Crystals that contain gallium: calculated shear modulus, elastic constant C33 and elastic constant C11

The table lists the shear modulus, elastic constant C33 and elastic constant C11 of 12 crystals that contain gallium, calculated with PBE in Quantum ESPRESSO 7.5.

| crystal | shear modulus (GPa) | C33 (GPa) | C11 (GPa) |
|---|---|---|---|
| Ga2AsP (P-4m2) | 45.7 | 113 | 137.4 |
| AlGa2AsP2 (P3m1) | 46.4 | 152 | 143.5 |
| AlGaInAs3 (P3m1) | 32.7 | 116 | 105.5 |
| Al2GaInSb4 (P-42m) | 26.2 | 69 | 69.9 |
| GaInO3 (P6_3/mmc) | 73.0 | 256 | 258.3 |
| CaGa2P2 (P6_3/mmc) | 46.8 | 122 | 132.2 |
| AlGa2P3 (P3m1) | 49.6 | 163 | 153.4 |
| Al2GaInP4 (R3m) | 42.8 | 149 | 140.0 |
| ScGaN2 (P4/mmm) | 128.7 | 295 | 393.5 |
| Al2GaSb3 (P3m1) | 29.3 | 98 | 92.1 |
| Al2GaInP4 (P-4m2) | 42.8 | 114 | 141.2 |
| AlGa4P5 (I-4) | 50.3 | 126 | 135.8 |

Of the crystals listed, ScGaN2 has the highest elastic constant C33 (295 GPa) and Al2GaInSb4 the lowest (69 GPa). On the whole, the elastic constant C11 tends to be higher where the elastic constant C33 is higher.

AlGa4P5 does not follow this pattern: its elastic constant C33 is higher than that of Al2GaInP4 (P-4m2) (126 GPa against 114 GPa), yet its elastic constant C11 is lower (135.8 GPa against 141.2 GPa). Splitting the table, the 8 crystals that contain aluminium give a mean elastic constant C33 of 123 GPa, while the others give 196 GPa.

Whether each of these crystals can actually be made is not settled by such calculations. Some are known only on paper.